The table below lists band gaps for 7 crystals that contain germanium, calculated with PBE in GPAW. The crystal structures had been relaxed beforehand with a different method, LDA. Unlike the other columns, the mean atomic mass was not calculated but derived from the formula.

<table>
<tr><th>crystal</th><th>mean atomic mass (u)</th><th>band gap (eV)</th></tr>
<tr><td>SiGe9 (Cm)</td><td>68.18</td><td>0.352</td></tr>
<tr><td>CrGa4Fe2WGe4 (I-42m)</td><td>76.41</td><td>0.000</td></tr>
<tr><td>Na2GeO3 (Cmc2_1)</td><td>27.77</td><td>3.364</td></tr>
<tr><td>SiGeO4 (Cmmm)</td><td>27.45</td><td>3.382</td></tr>
<tr><td>GaGeSbS4 (I-4m2)</td><td>56.05</td><td>0.000</td></tr>
<tr><td>GeO2 (P3_121)</td><td>34.88</td><td>3.692</td></tr>
<tr><td>GeSn2C (R3m)</td><td>80.52</td><td>0.000</td></tr>
</table>

A higher mean atomic mass mostly goes together with a smaller band gap in this table. An exception is found in SiGe9 and GaGeSbS4: the mean atomic mass of SiGe9 is higher (68.18 u against 56.05 u), but its band gap of 0.352 eV is larger than the 0.000 eV of GaGeSbS4. For the 3 entries that contain oxygen, the mean band gap comes to 3.479 eV. The rest of the table averages 0.088 eV.